This page collects calculated density, density of states near the Fermi level and band gap for 11 crystals that contain hydrogen. The calculations used LDA in VASP 6.6.1.

| crystal | density (g/cm³) | DOS within 0.2 eV of the Fermi level (states/eV per atom) | band gap (eV) |
|---|---|---|---|
| AuBiH4 (Cmmm) | 9.18 | 0.3 | 0.0 |
| BaInH3 (cubic perovskite) | 5.76 | 0.4 | 0.0 |
| CaGeH4 (P-6m2) | 3.61 | 0.1 | 0.0 |
| FeHS2 (Pnnm) | 4.51 | 0.6 | 0.0 |
| BaHfH6 (C2/m) | 7.35 | 0.0 | 0.0 |
| LaH (NiAs type) | 6.96 | 0.7 | 0.0 |
| LuH2 (fluorite) | 9.87 | 0.2 | 0.0 |
| Pb2HN (R-3m) | 10.91 | 0.2 | 0.0 |
| Li2H (CdI2 type) | 0.77 | 0.2 | 0.0 |
| BaPbH4 (P-6m2) | 7.11 | 0.1 | 0.0 |
| SrNiSnH (P4/nmm) | 6.11 | 0.4 | 0.0 |

The table shows no clear link between density and density of states near the Fermi level. The density ranges from 0.77 g/cm³ for Li2H to 10.91 g/cm³ for Pb2HN.